**Crystals that contain zirconium and their calculated elastic constant C44, mean nearest-neighbour distance and transverse speed of sound**

The table lists the elastic constant C44, mean nearest-neighbour distance and transverse speed of sound of 9 crystals that contain zirconium. All values were calculated with SevenNet-l3i5 in SevenNet.

| crystal | structure | C44 (GPa) | mean nearest-neighbour distance (Å) | transverse speed of sound (km/s) |
|---|---|---|---|---|
| ZrTiGe2O6 | P4/mmm | 39.79 | 2.090 | 3.54 |
| Ce3ZrO8 | P4/mmm | 50.91 | 2.319 | 3.34 |
| ZrCo3 | Cu3Au type | 57.93 | 2.654 | 2.25 |
| ZrCrSb2 | P-3m1 | 65.18 | 2.785 | 2.02 |
| BaSrZr2O6 | Fm-3m | 73.69 | 2.288 | 3.98 |
| ZrTiNb2N4 | P4mm | 77.37 | 2.170 | 3.68 |
| Zr2HfNbN4 | I-4m2 | 79.05 | 2.258 | 3.48 |
| Zr3Co3Si2Ge | P-6 | 80.33 | 2.529 | 2.86 |
| ZrHfTiN3 | P3m1 | 149.26 | 2.210 | 3.74 |

In most cases, the crystal with the higher transverse speed of sound has the smaller mean nearest-neighbour distance. BaSrZr2O6 and ZrTiGe2O6 go against this tendency. The transverse speed of sound of BaSrZr2O6 is higher, at 3.98 km/s against 3.54 km/s. Yet its mean nearest-neighbour distance is larger, at 2.288 Å against 2.090 Å. No crystal in the table has a mean nearest-neighbour distance above that of ZrCrSb2, which is 2.785 Å. None has a mean nearest-neighbour distance below that of ZrTiGe2O6, which is 2.090 Å.

A calculated result does not prove that a crystal can be made. Some of these crystals exist only on paper.